The table below lists the effective electron mass and band gap of 11 crystals that contain oxygen, calculated with PBEsol in VASP. The mean atomic mass is not a result of the calculations. It follows directly from the chemical formula.

\begin{tabular}{lrrrr}
\hline
crystal & structure & electron mass (mₑ) & mean atomic mass (u) & band gap (eV) \\
\hline
Mg3ZnO4 & Pm-3m & 0.274 & 25.29 & 2.20 \\
Mg2ZrTiO6 & Fm-3m & 0.272 & 28.37 & 1.13 \\
Mg3ZnS3O & Amm2 & 0.261 & 31.31 & 2.16 \\
Ba3Si6N4O9 & P3 & 0.426 & 35.48 & 4.37 \\
HfSi2GeO8 & P2\_1 & 0.655 & 36.27 & 4.70 \\
YZnGaO4 & R3m & 0.341 & 41.14 & 2.29 \\
Ba2Zr2Ti3O12 & R-3 & 2.369 & 41.72 & 2.92 \\
CdAgPO4 & Cmcm & 0.347 & 45.04 & 0.90 \\
ZnCdSn4O10 & Amm2 & 0.196 & 50.79 & 0.66 \\
YTaGe2O6 & Fm-3m & 0.278 & 51.11 & 1.30 \\
SrLiHfBiO6 & F-43m & 0.359 & 57.80 & 1.75 \\
\hline
\end{tabular}

At one end of the band gap range stands HfSi2GeO8 with 4.70 eV. At the other end stands ZnCdSn4O10 with 0.66 eV. Crystals with a larger band gap tend to have a larger effective electron mass as well. The trend does not hold for every pair. Mg3ZnS3O has the larger band gap (2.16 eV against 0.90 eV), yet its effective electron mass is smaller than that of CdAgPO4 (0.261 mₑ against 0.347 mₑ). The tendency fails for Mg3ZnO4 and SrLiHfBiO6 too. Although the band gap of Mg3ZnO4, 2.20 eV, is larger than that of SrLiHfBiO6, 1.75 eV, the effective electron mass of Mg3ZnO4, 0.274 mₑ, is smaller than that of SrLiHfBiO6, 0.359 mₑ.